# Ionisation energy and minimum direct gap of films that contain magnesium

The table lists the ionisation energy and minimum direct gap of 7 films that contain magnesium, calculated with PBE in GPAW 26.7.0. The calculations were performed on structures relaxed beforehand with PBEsol.

```
crystal          crystal structure                    film  ionisation energy (eV)  minimum direct gap (eV)
KMgAs(11-20)                P6_3mc                   8.9 Å                   2.496                      0.6
Sr2MgH6(10-10)               P-3m1                   9.4 Å                   2.761                      1.5
MgZnO2(110)                      –  8 Å, Zn at the surface                   4.484                      2.7
MgSnO2(010)                 P2_1/m                   7.0 Å                   4.582                      1.7
Mg2HgTe2Se(100)               Imm2                   6.7 Å                   5.382                      1.6
MgZnSe2(11-20)                   –  8 Å, Se at the surface                   6.078                      2.5
MgZnS2(11-20)                  R3m                   7.8 Å                   6.242                      2.9
```

A higher ionisation energy is, for most entries, accompanied by a larger minimum direct gap. Compared with MgZnO2(110), Mg2HgTe2Se(100) combines a higher ionisation energy (5.382 eV versus 4.484 eV) with a smaller minimum direct gap (1.6 eV versus 2.7 eV), contrary to the tendency stated above. The minimum direct gap ranges from 0.6 eV for KMgAs(11-20) to 2.9 eV for MgZnS2(11-20).